The table lists the surface energy, density of states near the Fermi level and mean nearest-neighbour distance of 15 films with (11-20) faces, calculated with LDA in Quantum ESPRESSO 7.5.

```
crystal         crystal structure    film  surface energy (J/m²)  DOS within 0.2 eV of the Fermi level (states/eV per atom)  mean nearest-neighbour distance (Å)
CoPdO2(11-20)                R-3m   5.6 Å                   2.05                                                        0.7                               1.8522
TaNbN2(11-20)               P-6m2   4.4 Å                   3.58                                                        0.9                               2.0822
WMoN2(11-20)             P6_3/mmc   7.0 Å                   2.86                                                        0.6                               2.0900
HfMoCN(11-20)                P3m1   8.8 Å                   3.14                                                        0.6                               2.0924
TaNbC2(11-20)                R-3m   6.2 Å                   3.74                                                        0.4                               2.1023
TiClF(11-20)             P6_3/mmc   6.1 Å                  −0.16                                                        0.9                               2.1113
ZrHfN2(11-20)               P-6m2   6.2 Å                   3.01                                                        0.6                               2.1143
Zr2AlC(11-20)            P6_3/mmc   6.5 Å                   2.22                                                        0.7                               2.2696
CoNiSi4(11-20)               R-3m   5.6 Å                   1.95                                                        0.6                               2.2701
Co2Pd(11-20)            CdI2 type   3.8 Å                   2.55                                                        1.2                               2.3487
Cu2Au(11-20)            CdI2 type   6.8 Å                   1.60                                                        0.3                               2.4427
InNi4Sb(11-20)              P-6m2   8.4 Å                   1.39                                                        0.7                               2.4671
PdSb(11-20)             NiAs type   4.1 Å                   0.84                                                        0.6                               2.5838
AgAu2Sn(11-20)              P-6m2   4.2 Å                   0.92                                                        0.5                               2.6839
BaSi2(11-20)               P6/mmm  10.2 Å                   0.57                                                        0.3                               2.7003
```

The mean nearest-neighbour distance was largest for BaSi2(11-20) (2.7003 Å) and smallest for CoPdO2(11-20) (1.8522 Å). The surface energy tended to be lower where the mean nearest-neighbour distance was larger, with some exceptions. Compared with TiClF(11-20), Cu2Au(11-20) had a larger mean nearest-neighbour distance (2.4427 Å against 2.1113 Å) but a higher surface energy (1.60 J/m² against −0.16 J/m²), contrary to the trend. Another exception concerned TaNbC2(11-20) and CoPdO2(11-20). The mean nearest-neighbour distance of TaNbC2(11-20), 2.1023 Å, was larger than the 1.8522 Å of CoPdO2(11-20), whereas its surface energy, 3.74 J/m², was higher than the 2.05 J/m² found for CoPdO2(11-20). Although the mean nearest-neighbour distance of TaNbC2(11-20) (2.1023 Å) was close to that of TiClF(11-20) (2.1113 Å), the surface energy differed markedly, at 3.74 J/m² against −0.16 J/m².